The table below lists the formation energies of 15 crystals that contain tin, calculated at the rev-vdW-DF2 level with Quantum ESPRESSO. The mean atomic mass is derived from the formula, not from the calculations.

| crystal | structure | formation energy (eV/atom) | mean atomic mass (u) |
|---|---|---|---|
| SnPbI2F2 | P4mm | -1.6286 | 103.0 |
| Sn5Se6S4 | P-3m1 | -0.3938 | 79.7 |
| Ge5Sn3Se8 | Cm | -0.3299 | 84.4 |
| ZnSnSeS | R3m | -0.5179 | 73.8 |
| Mo2SnTe6 | P-3m1 | 0.0130 | 119.6 |
| ZrSnTe4 | P2/m | -0.4754 | 120.1 |
| SnBiSbS4 | R3m | -0.4488 | 82.5 |
| WSnSeS3 | P3m1 | -0.4285 | 79.6 |
| Ge2Sn3Se5S5 | P3m1 | -0.3091 | 70.4 |
| SnPbSeS | Amm2 | -0.5248 | 109.2 |
| SnF2 | P2_12_12_1 | -2.3830 | 52.2 |
| AlSnPS | P3m1 | -0.4439 | 52.2 |
| W2Sn3Se5S5 | P3m1 | -0.3576 | 85.3 |
| Sn2SbS2Cl3 | Cmc2_1 | -0.7693 | 66.2 |
| Ge2SnTe2Se | P3m1 | -0.2032 | 99.7 |

The formation energy and the mean atomic mass do not appear to be related in any consistent way here.